### Crystals of space group Amm2 that contain oxygen: minimum direct gap, density and mean nearest-neighbour distance

This table covers minimum direct gap, density and mean nearest-neighbour distance for 12 crystals of space group Amm2 that contain oxygen. The numbers come from calculations. They were run in VASP with PBEsol. The atomic mass values are not results of the calculations. They follow from the composition in the formula.

| crystal | minimum direct gap (eV) | density (g/cm³) | mean nearest-neighbour distance (Å) | mean atomic mass (u) |
|---|---|---|---|---|
| BaZr2SnO6 | 3.389 | 6.084 | 2.133 | 53.45 |
| RbKAu2O4 | 1.932 | 5.902 | 2.183 | 72.81 |
| KNbO3 | 2.751 | 4.660 | 2.078 | 36.00 |
| KHf2AsO6 | 3.709 | 6.885 | 2.047 | 56.70 |
| KLaZr2O6 | 3.464 | 5.401 | 2.180 | 45.64 |
| Ba2ScNbO6 | 1.498 | 6.024 | 2.136 | 50.85 |
| Hf3TiO8 | 2.863 | 9.347 | 1.997 | 59.28 |
| CsNbO3 | 4.173 | 5.346 | 2.065 | 54.76 |
| RbNbO3 | 2.948 | 5.595 | 2.081 | 45.27 |
| MgZn2CdO4 | 0.662 | 5.111 | 1.989 | 41.43 |
| KTi2AlO6 | 3.165 | 2.679 | 1.861 | 25.78 |
| Ca2ZrSnO6 | 3.253 | 4.697 | 2.093 | 38.61 |

Among these crystals, CsNbO3 has the largest minimum direct gap. MgZn2CdO4 has the smallest one. There is no clear trend between the minimum direct gap and the mean atomic mass. High and low values are mixed. One element moves down its group in KNbO3 2.751 eV, RbNbO3 2.948 eV, CsNbO3 4.173 eV. Each step raises the minimum direct gap.